Calculated here with LDA in VASP: band gaps of 18 crystals that contain oxygen, one row per crystal. Structures were relaxed beforehand with PBE. Unlike the other columns, the mean atomic mass was not obtained from the calculations. It follows from the formula.

| crystal | band gap (eV) | mean atomic mass (u) |
|---|---|---|
| ScAlO3 (R32) | 4.2 | 23.99 |
| YAl3O6 (C2/m) | 4.3 | 26.58 |
| TiCrO3 (R3c) | 0.0 | 29.57 |
| YHO (P4/nmm) | 1.8 | 35.30 |
| Zr2NbO6 (P-3m1) | 0.0 | 41.26 |
| K2TaNbO6 (P4/mmm) | 1.4 | 44.80 |
| LaScO3 (P3m1) | 3.4 | 46.37 |
| Sr2ZrSnO6 (I4/m) | 3.8 | 48.12 |
| ZrWO5 (Pmm2) | 1.2 | 50.72 |
| Zr2HfO6 (P-3m1) | 3.3 | 50.77 |
| ZnCdO2 (P3m1) | 0.0 | 52.45 |
| AlBiO3 (R3c) | 2.8 | 56.79 |
| Sr2HfSnO6 (P4/mmm) | 2.3 | 56.84 |
| LuYTa2O8 (P2) | 4.0 | 62.81 |
| ScNbPb2O6 (Pmm2) | 2.3 | 64.83 |
| La2O3 (Ia-3) | 3.3 | 65.16 |
| NbRuPb2O6 (I4/m) | 0.0 | 70.44 |
| Hf2InAuO6 (P4/mmm) | 0.0 | 76.48 |

No clear relation between band gap and mean atomic mass shows up in this table.